Computed minimum direct gap and surface energy for a set of films with (110) faces

For 14 films with (110) faces, the minimum direct gap and surface energy were calculated with PBEsol, using VASP. The table collects the results.

| crystal | crystal structure | film | minimum direct gap (eV) | surface energy (J/m²) |
|---|---|---|---|---|
| GaN(110) | zinc blende | 11.1 Å | 1.59 | 1.951 |
| Mg4ZnO5(110) | I4/m | 18.9 Å | 2.89 | 1.715 |
| CuSi2N3(110) | Cmc2_1 | 9.5 Å | 2.19 | 1.602 |
| LaTaN2O(110) | Fmmm | 5.6 Å | 2.01 | 1.227 |
| SnO2(110) | rutile | 13.5 Å | 0.88 | 1.148 |
| MgS(110) | rock salt | 20.1 Å | 1.76 | 1.030 |
| CdGeP2(110) | I-42d | 10.1 Å | 1.09 | 0.710 |
| SrTe(110) | rock salt | 14.0 Å | 1.52 | 0.639 |
| AlSb(110) | zinc blende | 15.2 Å | 1.16 | 0.635 |
| AlGaInSb2P(110) | C222_1 | 5.7 Å | 0.87 | 0.570 |
| V2Cd2O7(110) | C2/m | 5.4 Å | 2.62 | 0.479 |
| MgCdSe2(110) | I-42d | 12.7 Å | 1.87 | 0.419 |
| LiI(110) | rock salt | 4.2 Å | 3.83 | 0.168 |
| CuI(110) | zinc blende | 8.4 Å | 1.69 | 0.162 |

Knowing the minimum direct gap of a crystal here says little about its surface energy.